**Crystals of space group I4mm and their Young's modulus, mean nearest-neighbour distance and maximum zone-centre phonon frequency without LO shift**

Each row of the table is one of 10 crystals of space group I4mm. The columns give the Young's modulus, mean nearest-neighbour distance and maximum zone-centre phonon frequency without LO shift from PET-MAD-S 1.6 calculations. UPET was used for all of them.

| crystal | Young's modulus (GPa) | mean nearest-neighbour distance (Å) | max. phonon at Γ, no LO shift (cm⁻¹) |
|---|---|---|---|
| ScAlGaN3 | 390 | 2.0194 | 744.64 |
| HfTiNbN3 | 324 | 2.1453 | 584.34 |
| LaScInN3 | 176 | 2.2194 | 568.71 |
| ZrHf2Nb2N5 | 277 | 2.2271 | 568.92 |
| Zr4Hf3C2N5 | 347 | 2.2771 | 559.44 |
| Zr3Hf4C3N4 | 373 | 2.2797 | 582.46 |
| ScIrSi3 | 100 | 2.4399 | 478.25 |
| SnP | 95 | 2.5905 | 270.75 |
| LaAl3Pd | 94 | 2.6339 | 302.32 |
| AlWBi | 198 | 2.7746 | 305.97 |

The Young's modulus and the maximum zone-centre phonon frequency without LO shift tend to go together. A higher Young's modulus mostly comes with a higher maximum zone-centre phonon frequency without LO shift. An exception appears with Zr4Hf3C2N5 and ZrHf2Nb2N5. Of the two, Zr4Hf3C2N5 has the higher Young's modulus: 347 GPa versus 277 GPa. Its maximum zone-centre phonon frequency without LO shift, however, is lower: 559.44 cm⁻¹ versus 568.92 cm⁻¹.

Not every crystal in this list is known to be makeable. Calculations of this kind do not settle that. A few exist only on paper.